**A table of minimum direct gap and electron affinity for films that contain phosphorus**

All values in the table are calculated results: the minimum direct gap and electron affinity of 11 films that contain phosphorus, obtained with PBE0@PBE in GPAW. The structures we used were relaxed beforehand with a different method, PBEsol.

```
crystal           crystal structure                    film  minimum direct gap (eV)  electron affinity (eV)
Al2GaAs2P(11-20)               P3m1                   4.0 Å                      3.4                     3.1
Al2In2As3P(010)                  Cm                  10.3 Å                      2.5                     3.8
GaP(110)                          –  10 Å, P at the surface                      3.0                     3.9
Li4PCl(11-20)                  R-3m                   6.3 Å                      2.7                     2.2
GaIn2P3(11-20)                 P3m1                   6.1 Å                      2.2                     4.2
InP(110)                zinc blende                   6.2 Å                      2.4                     4.1
Al2GaP3(11-20)                 P3m1                   5.8 Å                      1.9                     4.7
Li3PS4(100)                   I-42m                  11.1 Å                      4.2                     2.6
Mg2PCl(11-20)                 P-6m2                  11.2 Å                      3.2                     2.8
AlGa2AsP2(010)                   Cm                   7.8 Å                      2.8                     3.6
In2AsP(11-20)                  P3m1                   8.4 Å                      2.6                     3.4
```

When we compare the electron affinity with the minimum direct gap, we see that a larger electron affinity usually comes with a smaller minimum direct gap. Al2GaAs2P(11-20) and Li4PCl(11-20) depart from this pattern. The electron affinity is larger for Al2GaAs2P(11-20) (3.1 eV) than for Li4PCl(11-20) (2.2 eV), yet the minimum direct gap of Al2GaAs2P(11-20), at 3.4 eV, is larger than the 2.7 eV found for Li4PCl(11-20). We split the table into the 5 crystals that contain gallium and the others. The mean electron affinity is 3.9 eV for the first group and 3.1 eV for the second.